**Values of Poisson's ratio, minimum optical phonon frequency and density for crystals that contain antimony**

The following table covers 11 crystals that contain antimony. It shows their calculated Poisson's ratio, minimum optical phonon frequency and density, obtained with vdW-DF-cx in SIESTA. Keep in mind that the mean atomic mass is fixed by the formula. It is not an outcome of the calculations.

```json
[
  {"crystal": "Li2TaSbO6", "structure": "R3", "Poisson's ratio": 0.2053, "min. optical phonon at Γ (cm⁻¹)": 182.74, "mean atomic mass (u)": 41.26, "density (g/cm³)": 6.397},
  {"crystal": "Sb2Se3", "structure": "R-3m", "Poisson's ratio": 0.2198, "min. optical phonon at Γ (cm⁻¹)": 57.28, "mean atomic mass (u)": 96.09, "density (g/cm³)": 5.859},
  {"crystal": "Sb2S3", "structure": "R-3m", "Poisson's ratio": 0.2225, "min. optical phonon at Γ (cm⁻¹)": 62.24, "mean atomic mass (u)": 67.94, "density (g/cm³)": 4.689},
  {"crystal": "Sb2Te3", "structure": "R-3m", "Poisson's ratio": 0.2545, "min. optical phonon at Γ (cm⁻¹)": 48.85, "mean atomic mass (u)": 125.26, "density (g/cm³)": 6.354},
  {"crystal": "Al2SbAs", "structure": "P-4m2", "Poisson's ratio": 0.2679, "min. optical phonon at Γ (cm⁻¹)": 75.40, "mean atomic mass (u)": 62.66, "density (g/cm³)": 3.928},
  {"crystal": "RbCdSb", "structure": "P4/nmm", "Poisson's ratio": 0.2741, "min. optical phonon at Γ (cm⁻¹)": 39.71, "mean atomic mass (u)": 106.55, "density (g/cm³)": 5.251},
  {"crystal": "CsCdSb", "structure": "P4/nmm", "Poisson's ratio": 0.2777, "min. optical phonon at Γ (cm⁻¹)": 32.32, "mean atomic mass (u)": 122.36, "density (g/cm³)": 5.681},
  {"crystal": "In2SbP", "structure": "P-4m2", "Poisson's ratio": 0.3004, "min. optical phonon at Γ (cm⁻¹)": 43.45, "mean atomic mass (u)": 95.59, "density (g/cm³)": 5.179},
  {"crystal": "GaTlSb2", "structure": "P-4m2", "Poisson's ratio": 0.3054, "min. optical phonon at Γ (cm⁻¹)": 21.80, "mean atomic mass (u)": 129.41, "density (g/cm³)": 6.393},
  {"crystal": "AlCdSbSe", "structure": "R3m", "Poisson's ratio": 0.3195, "min. optical phonon at Γ (cm⁻¹)": 39.55, "mean atomic mass (u)": 85.03, "density (g/cm³)": 4.835},
  {"crystal": "AlHgSbSe", "structure": "R3m", "Poisson's ratio": 0.3258, "min. optical phonon at Γ (cm⁻¹)": 29.66, "mean atomic mass (u)": 107.08, "density (g/cm³)": 6.021}
]
```

The minimum optical phonon frequency and the Poisson's ratio tend to move in opposite directions. A crystal with a higher minimum optical phonon frequency usually has a lower Poisson's ratio. Al2SbAs and Sb2Se3 go against this tendency. Al2SbAs has the higher minimum optical phonon frequency of the two (75.40 cm⁻¹ and 57.28 cm⁻¹), but its Poisson's ratio of 0.2679 is higher than that of Sb2Se3, which is 0.2198.

Of all the crystals here, AlHgSbSe has the highest Poisson's ratio, with 0.3258. The lowest Poisson's ratio is found for Li2TaSbO6, with 0.2053. The series Sb2S3 0.2225, Sb2Se3 0.2198, Sb2Te3 0.2545 follows one element down its group. The Poisson's ratio does not rise or fall throughout.